The table lists 12 crystals that contain tin with their formation energy and volume per atom. All values were calculated with SevenNet-l3i5 in SevenNet.

```
crystal                formation energy (eV/atom)  volume per atom (Å³)
Na6ZnAlSn (Cm)                            −0.0483                28.364
ThNiSn (half-Heusler)                     −0.7045                23.639
GeSnPbC (P3m1)                             0.7145                22.801
HfSnS3O (Cm)                              −1.2255                21.350
Cu3AuSn4 (P2/m)                           −0.0529                20.422
Cu4AgAu3Sn4 (Amm2)                        −0.0605                18.821
Ag8Sn (I4/mmm)                            −0.0054                18.712
Sn3N4 (P31c)                               0.2659                17.526
Mn2Sn (P6_3/mmc)                           0.1244                16.109
Sn2CO (R-3m)                               0.2739                15.004
ZrTiSn2O6 (P4/mmm)                        −2.2085                13.542
ZrHf2SnO8 (Cmmm)                          −2.9873                12.856
```

The volume per atom is largest for Na6ZnAlSn (28.364 Å³) and smallest for ZrHf2SnO8 (12.856 Å³). The volume per atom does not follow the formation energy in any clear way here. Group the crystals that contain oxygen. There are 4 of them, with a mean volume per atom of 15.688 Å³. The others average 20.799 Å³.